For 16 crystals that contain gallium, VASP calculations at the r2SCAN+rVV10 level give the Debye temperature and elastic constant C12 shown below. Such calculations say nothing about whether every one of these crystals can be made, and some have been described only on paper.

\begin{tabular}{lrrr}
\hline
crystal & structure & elastic Debye temperature (K) & C12 (GPa) \\
\hline
GaTlSe2 & I4/mcm & 171.6 & 20.5 \\
Ga3As2P & I-4m2 & 377.0 & 29.1 \\
Y6AlGaC2 & Fm-3m & 447.9 & 32.0 \\
GaIn3Sb4 & P-43m & 211.6 & 35.7 \\
GaSb & zinc blende & 257.1 & 38.8 \\
AlGa2SbAs2 & P3m1 & 320.7 & 41.4 \\
AlGa2SbP2 & P3m1 & 380.6 & 43.9 \\
Ga3AsP2 & P3m1 & 412.7 & 47.8 \\
GaIn3As4 & P-43m & 268.4 & 48.2 \\
ScGa3 & Cu3Au type & 349.1 & 51.5 \\
GaIn3P4 & P-43m & 333.7 & 57.4 \\
Ga3P2N & P3m1 & 460.5 & 66.1 \\
BaGaO2F & P4/mmm & 515.7 & 133.7 \\
GaIn3N4 & P-43m & 415.9 & 139.1 \\
GaN & zinc blende & 591.1 & 154.3 \\
GaNi3 & Cu3Au type & 470.1 & 172.6 \\
\hline
\end{tabular}

The highest Debye temperature belongs to GaN (591.1 K), the lowest to GaTlSe2 (171.6 K). A higher elastic constant C12 tends to go with a higher Debye temperature. GaIn3As4 and Y6AlGaC2 break the pattern. The elastic constant C12 of GaIn3As4 is higher (48.2 GPa against 32.0 GPa), but its Debye temperature is lower (268.4 K against 447.9 K). The 3 crystals that contain nitrogen have a mean Debye temperature of 489.2 K. The others average 347.4 K.